For this report I calculated the outward shift of the neighbours, defect formation energy and maximum shift of a host atom of 10 magnesium vacancies, using PET-OMat-S in UPET, and the results are gathered in the table below.

| crystal | crystal structure | defect | mean outward shift of neighbours (Å) | defect formation energy (eV) | max. shift of a host atom (Å) |
|---|---|---|---|---|---|
| MgCdTe2 | P3m1 | Mg vacancy, cell of 35 atoms | -0.17 | 3.1 | 0.213 |
| Li2Mg | Cmcm | Mg vacancy, cell of 35 atoms | -0.05 | 0.5 | 0.362 |
| Mg2Hg | Pnma | Mg vacancy (site 1 of 2), cell of 23 atoms | -0.04 | 0.7 | 0.203 |
| CaMg14Mn | Amm2 | Mg vacancy (site 6 of 7), cell of 31 atoms | -0.02 | 0.7 | 0.322 |
| MgSb2O6 | P4_2/mnm | Mg vacancy, cell of 35 atoms | 0.04 | 9.7 | 0.051 |
| Mg8SeS7 | P3m1 | Mg vacancy (site 7 of 8), cell of 47 atoms | 0.10 | 5.5 | 0.105 |
| Mg3ZnO4 | Pm-3m | Mg vacancy, cell of 31 atoms | 0.12 | 7.4 | 0.132 |
| MgZn3O4 | P-43m | Mg vacancy, cell of 31 atoms | 0.21 | 7.8 | 0.211 |
| CaMgAsBr | Pmm2 | Mg vacancy, cell of 31 atoms | 0.29 | 2.6 | 0.297 |
| Mg2AsI | P3m1 | Mg vacancy (4-fold site), −0.75% biaxial strain in the (0001) plane, cell of 35 atoms | 0.51 | 1.4 | 0.508 |

The maximum shift of a host atom ranges from 0.051 Å for the Mg vacancy in MgSb2O6 up to 0.508 Å for the Mg vacancy in Mg2AsI. The data suggest that the maximum shift of a host atom tends to decrease as the defect formation energy increases, even if not every crystal follows this. The Mg vacancy in CaMgAsBr goes against this. Its defect formation energy is higher than that of the Mg vacancy in Mg2Hg (2.6 eV against 0.7 eV), yet its maximum shift of a host atom is larger (0.297 Å against 0.203 Å). Likewise, the Mg vacancy in MgZn3O4 has a higher defect formation energy than the Mg vacancy in Mg8SeS7 (7.8 eV and 5.5 eV respectively), but the maximum shift of a host atom of the Mg vacancy in MgZn3O4 is larger, with 0.211 Å against 0.105 Å. The defect energies are for neutral defects, with atoms exchanged with the pure elements.